## Calculated density of states near the Fermi level and maximum atomic spin moment, single layers

The table lists density of states near the Fermi level and maximum atomic spin moment for 12 single layers. I calculated all values with PBE in FLEUR. The geometries come from an earlier PBEsol relaxation.

```
crystal,DOS within 0.2 eV of the Fermi level (states/eV per atom),max. spin moment of an atom (μB)
Mn2FeO6,0.543,2.647
TiVS4,0.548,0.168
VTeSe,0.548,0.775
VSeS,0.401,0.765
HfVS4,0.439,0.968
Fe2BiCl,0.464,2.513
NiIF,0.361,1.345
MnPTe3,0.718,1.841
FeCl2,0.711,3.521
V2FeO6,0.653,3.065
TaCrSe4,0.364,2.427
TiPbPBr,0.713,0.399
```

The maximum atomic spin moment does not track the density of states near the Fermi level here, as far as I can see.